Each of the 11 crystals of space group Fm-3m in the table was calculated with MACE-MPA-0 in MACE, and the columns give the longitudinal speed of sound, elastic constant C11 and Young's modulus that came out.

<table>
<tr><th>crystal</th><th>longitudinal speed of sound (km/s)</th><th>C11 (GPa)</th><th>Young's modulus (GPa)</th></tr>
<tr><td>LiRePb2O6</td><td>3.53</td><td>99.36</td><td>68.8</td></tr>
<tr><td>La2ScGaO6</td><td>6.03</td><td>305.49</td><td>120.2</td></tr>
<tr><td>ZrTaPb2O6</td><td>4.97</td><td>253.09</td><td>146.3</td></tr>
<tr><td>Ba2ZrPbO6</td><td>5.60</td><td>230.02</td><td>170.9</td></tr>
<tr><td>Ca2HfGeO6</td><td>6.65</td><td>315.08</td><td>173.2</td></tr>
<tr><td>Ba2TiPbO6</td><td>5.66</td><td>226.84</td><td>183.8</td></tr>
<tr><td>Ba2HfPbO6</td><td>5.38</td><td>241.99</td><td>185.2</td></tr>
<tr><td>Ba2TiNbO6</td><td>6.66</td><td>267.28</td><td>220.9</td></tr>
<tr><td>Sr2TiSnO6</td><td>7.03</td><td>285.92</td><td>230.7</td></tr>
<tr><td>Na2TaNbO6</td><td>7.63</td><td>393.86</td><td>252.5</td></tr>
<tr><td>Sr2TiGeO6</td><td>7.56</td><td>295.56</td><td>273.7</td></tr>
</table>

Among these crystals, LiRePb2O6 has the lowest longitudinal speed of sound, 3.53 km/s, while Na2TaNbO6 has the highest longitudinal speed of sound, 7.63 km/s. A higher Young's modulus is usually found in the crystals with a higher longitudinal speed of sound, although not in every case. An example that breaks the trend is La2ScGaO6, which has a higher longitudinal speed of sound than Ba2HfPbO6 (6.03 km/s and 5.38 km/s) but a Young's modulus that is lower (120.2 GPa and 185.2 GPa). Along the series Ba2TiPbO6 5.66 km/s, Ba2ZrPbO6 5.60 km/s, Ba2HfPbO6 5.38 km/s, only one element changes, moving down a group of the periodic table, and the longitudinal speed of sound falls at each step. The mean longitudinal speed of sound is 5.03 km/s among the 5 crystals that contain lead and 6.93 km/s among the rest.